Calculated Fermi velocity and density of states near the Fermi level of crystals of space group P2/m

We calculated the Fermi velocity and density of states near the Fermi level of 6 crystals of space group P2/m with optB88-vdW in VASP and list the results below. All structures were first relaxed with PBEsol and then used for these calculations. The column of mean atomic mass is fixed by the composition and does not depend on the calculations.

```
crystal  mean Fermi velocity (×10⁵ m/s)  DOS within 0.2 eV of the Fermi level (states/eV per atom)  mean atomic mass (u)
CoNi2Pd                           2.484                                                        1.4                 70.68
MnCoNi2                           2.406                                                        1.4                 57.81
CoNi2Pt                           2.618                                                        1.3                 92.85
CoNi2Cu                           2.370                                                        1.3                 59.97
ScVMo2                            3.796                                                        1.0                 71.95
CoCuAg2                           2.948                                                        0.9                 84.55
```

Crystals with a higher mean atomic mass tend to have a higher Fermi velocity as well. CoNi2Pt is an exception: its mean atomic mass is higher than that of ScVMo2 (92.85 u against 71.95 u), yet its Fermi velocity is lower (2.618 ×10⁵ m/s against 3.796 ×10⁵ m/s). The lowest Fermi velocity, 2.370 ×10⁵ m/s, belongs to CoNi2Cu, and the highest, 3.796 ×10⁵ m/s, to ScVMo2. The mean atomic mass is 70.68 u for CoNi2Pd and 71.95 u for ScVMo2, nearly equal, whereas the Fermi velocity is clearly different at 2.484 ×10⁵ m/s and 3.796 ×10⁵ m/s respectively.